**Computed density, maximum atomic spin moment and volume per atom across crystals that contain rhenium**

For 9 crystals that contain rhenium, the table gives the density, maximum atomic spin moment and volume per atom. These are calculated values, obtained with PBEsol in VASP.

| crystal | density (g/cm³) | max. spin moment of an atom (μB) | volume per atom (Å³) |
|---|---|---|---|
| FeNi2Re (Pmmm) | 12.9 | 2.181 | 11.561 |
| Co5Re3 (Pmm2) | 14.8 | 1.328 | 12.004 |
| Sr2CoReO6 (I4/m) | 7.1 | 2.324 | 12.008 |
| Mn2ReSnC (P4/mmm) | 11.4 | 1.381 | 12.406 |
| MnAl2RePb2 (P-4m2) | 10.4 | 2.792 | 18.970 |
| Ca3MnReS7 (I4mm) | 3.9 | 3.069 | 20.800 |
| LiReBiSb (I4/mmm) | 10.2 | 0.147 | 21.349 |
| K2ReCl6 (Fm-3m) | 3.4 | 2.289 | 25.939 |
| Cs2ReCl6 (Fm-3m) | 4.1 | 2.286 | 29.590 |

At 29.590 Å³, Cs2ReCl6 tops the table in volume per atom, while FeNi2Re sits at the bottom with 11.561 Å³. There is a general tendency for a larger volume per atom to go with a lower density. Do not expect it to hold for every pair. Compare MnAl2RePb2 with Sr2CoReO6. The volume per atom is 18.970 Å³ for MnAl2RePb2 and 12.008 Å³ for Sr2CoReO6, so MnAl2RePb2 has the larger volume per atom. Even so, its density is higher: 10.4 g/cm³ against 7.1 g/cm³. Although the atoms of MnAl2RePb2 take up more room than those of Sr2CoReO6, they are heavier on average (118 u against 52 u). As density is mean atomic mass divided by volume per atom, this makes MnAl2RePb2 the denser one.